# Computed values for crystals of space group Pm-3m: density, formation energy and minimum optical phonon frequency

The table lists the density, formation energy and minimum optical phonon frequency of 11 crystals of space group Pm-3m. All values were calculated with PBEsol in CP2K.

| crystal | density (g/cm³) | formation energy (eV/atom) | min. optical phonon at Γ (cm⁻¹) |
|---|---|---|---|
| La3YN | 6.1 | -0.527 | 82.2 |
| Sr3GaO | 4.3 | -1.255 | 71.4 |
| Ca3ZnO | 3.0 | -1.239 | 110.9 |
| Pb4Te3Se | 8.0 | -0.480 | -35.2 |
| Ba3GaO | 5.2 | -1.178 | 23.2 |
| Ba4Te3Se | 5.1 | -1.824 | 44.0 |
| Ca3GaO | 3.2 | -1.413 | 114.3 |
| SrB6 | 3.4 | -0.432 | 160.4 |
| Ba3InO | 5.4 | -1.269 | 39.1 |
| HfAg3C | 10.7 | 0.893 | 18.4 |
| Ba3ZnO | 5.0 | -1.040 | 25.9 |

Of all entries, the minimum optical phonon frequency of SrB6 is highest (160.4 cm⁻¹). That of Pb4Te3Se is lowest (-35.2 cm⁻¹). In most cases, a higher density goes with a lower minimum optical phonon frequency. Exceptions may occur.

La3YN is an exception. Its density is higher than that of Ba3ZnO (6.1 g/cm³ against 5.0 g/cm³). Yet its minimum optical phonon frequency, 82.2 cm⁻¹, is higher than that of Ba3ZnO, 25.9 cm⁻¹. The tendency is likewise broken by SrB6 and Ca3ZnO. For SrB6, a density of 3.4 g/cm³ is obtained. For Ca3ZnO, 3.0 g/cm³ is obtained. So SrB6 has the higher density. Its minimum optical phonon frequency of 160.4 cm⁻¹ is still higher than that of Ca3ZnO (110.9 cm⁻¹). Down one group, with all else kept, the minimum optical phonon frequency falls step by step: Ca3GaO 114.3 cm⁻¹, Sr3GaO 71.4 cm⁻¹, Ba3GaO 23.2 cm⁻¹.

In the table, imaginary phonon frequencies are given as negative numbers. A negative entry indicates that the structure is not stable in this form.